The numbers below are calculated, not measured: Poisson's ratio and density of states near the Fermi level for 9 crystals that contain lithium, obtained with PBE+D3(BJ) in CP2K 2026.2.

```
crystal,structure,Poisson's ratio,DOS within 0.2 eV of the Fermi level (states/eV per atom)
Ca2LiIn,Heusler,0.209,0.55
LiInAg2,Heusler,0.374,0.27
Li3Ag,Fm-3m,0.362,0.36
Ca2LiTl,Heusler,0.203,0.51
Li3Ag,P6_3/mmc,0.280,0.34
LiMgSn,half-Heusler,0.259,0.40
Ca2LiGa,Heusler,0.193,0.56
LiPb,CsCl type,0.335,0.33
LiAlAg2,Heusler,0.299,0.26
```

The Poisson's ratio ranges from 0.193 for Ca2LiGa up to 0.374 for LiInAg2. As a rough rule, crystals with a higher Poisson's ratio here tend to have a lower density of states near the Fermi level, though not in every case. Li3Ag (Fm-3m) and LiAlAg2 go against the trend. The Poisson's ratio is higher for Li3Ag (Fm-3m) (0.362 versus 0.299), but the density of states near the Fermi level of Li3Ag (Fm-3m) (0.36 states/eV per atom) is higher than that of LiAlAg2 (0.26 states/eV per atom). In Ca2LiGa 0.193, Ca2LiIn 0.209, Ca2LiTl 0.203, one element is replaced by heavier members of the same group, and the Poisson's ratio shows no steady trend.